### Computed effective electron mass, effective hole mass and ionisation energy of single layers

Below are 16 single layers. For each one, the table shows the effective electron mass, effective hole mass and ionisation energy that come out of our PBEsol calculations in GPAW 26.7.0. The structures we start from come out of an earlier relaxation with PBE, not with the method used here.

```
crystal      electron mass (mₑ)  hole mass (mₑ)  ionisation energy (eV)
HfO2                      1.451           1.588                   8.114
ZrTiPtS6                  1.396           0.417                   6.165
Pb4S3O                    1.274           0.340                   3.962
Pb2SO                     0.703           0.445                   4.263
ZrHfTiS6                  0.528           0.213                   6.247
MoSe2                     0.523           0.620                   5.390
Hf2TiSeS5                 0.521           0.209                   5.947
ZrTiSnS6                  0.497           0.257                   6.456
Hf2SnSeS5                 0.451           0.278                   6.292
HfS2                      0.417           0.234                   6.398
WSe2                      0.353           0.433                   5.089
HfSe2                     0.315           0.162                   5.561
Ge6Pb2Se5S3               0.303           0.297                   4.851
Ge6Sn2Se5S3               0.238           0.367                   4.815
BiSbSe3                   0.107           0.493                   5.675
BiSbTe3                   0.088           0.685                   5.273
```

HfO2 has the largest effective hole mass in the table, 1.588 mₑ, and HfSe2 has the smallest, 0.162 mₑ. In this table, effective hole mass and ionisation energy don't track each other in any clear way.